The table below lists the volume per atom and density of 16 crystals that contain arsenic, calculated with r2SCAN+rVV10 in VASP 6.6.1. Note on the mean atomic mass: it follows from the composition and is not an output of the calculations.

```json
[
  {"crystal": "SiAsP3 (cubic perovskite)", "volume per atom (Å³)": 20.16, "density (g/cm³)": 3.2, "mean atomic mass (u)": 39.2},
  {"crystal": "BAs (CsCl type)", "volume per atom (Å³)": 12.45, "density (g/cm³)": 5.7, "mean atomic mass (u)": 42.9},
  {"crystal": "Be2As3P (R-3m)", "volume per atom (Å³)": 17.76, "density (g/cm³)": 4.3, "mean atomic mass (u)": 45.6},
  {"crystal": "Zn2AsP3 (P-6m2)", "volume per atom (Å³)": 16.88, "density (g/cm³)": 4.9, "mean atomic mass (u)": 49.8},
  {"crystal": "AlAs (zinc blende)", "volume per atom (Å³)": 22.70, "density (g/cm³)": 3.7, "mean atomic mass (u)": 51.0},
  {"crystal": "GaAs (zinc blende)", "volume per atom (Å³)": 22.56, "density (g/cm³)": 5.3, "mean atomic mass (u)": 72.3},
  {"crystal": "GaAs (P6_3/mmc)", "volume per atom (Å³)": 22.28, "density (g/cm³)": 5.4, "mean atomic mass (u)": 72.3},
  {"crystal": "Al2TlAs3 (Cmmm)", "volume per atom (Å³)": 22.62, "density (g/cm³)": 5.9, "mean atomic mass (u)": 80.5},
  {"crystal": "SbAsSe4 (P4/mmm)", "volume per atom (Å³)": 31.93, "density (g/cm³)": 4.4, "mean atomic mass (u)": 85.4},
  {"crystal": "SbAsSe4 (I4)", "volume per atom (Å³)": 25.42, "density (g/cm³)": 5.6, "mean atomic mass (u)": 85.4},
  {"crystal": "InAs (zinc blende)", "volume per atom (Å³)": 28.18, "density (g/cm³)": 5.6, "mean atomic mass (u)": 94.9},
  {"crystal": "In3SbAs4 (I-42m)", "volume per atom (Å³)": 29.82, "density (g/cm³)": 5.3, "mean atomic mass (u)": 95.7},
  {"crystal": "SnAs (rock salt)", "volume per atom (Å³)": 23.53, "density (g/cm³)": 6.8, "mean atomic mass (u)": 96.8},
  {"crystal": "SbAs (R3m)", "volume per atom (Å³)": 25.88, "density (g/cm³)": 6.3, "mean atomic mass (u)": 98.3},
  {"crystal": "BAsI6 (Fm-3m)", "volume per atom (Å³)": 39.76, "density (g/cm³)": 4.4, "mean atomic mass (u)": 105.9},
  {"crystal": "BAsI6 (R-3m)", "volume per atom (Å³)": 45.15, "density (g/cm³)": 3.9, "mean atomic mass (u)": 105.9}
]
```

The largest volume per atom in the table belongs to BAsI6 (R-3m), at 45.15 Å³, and the smallest to BAs, at 12.45 Å³. On the whole, the volume per atom tends to rise with the mean atomic mass.

Compare SnAs with SbAsSe4 (P4/mmm): the former has the higher mean atomic mass, at 96.8 u against 85.4 u, but its volume per atom of 23.53 Å³ is smaller than the 31.93 Å³ of SbAsSe4 (P4/mmm). A second departure from the trend is found for Zn2AsP3 and SiAsP3. Although the mean atomic mass of Zn2AsP3 is higher (49.8 u compared with 39.2 u), its volume per atom is smaller, at 16.88 Å³ against 20.16 Å³ for SiAsP3. The mean volume per atom is 18.27 Å³ among the 3 crystals that contain phosphorus and 27.10 Å³ among the rest.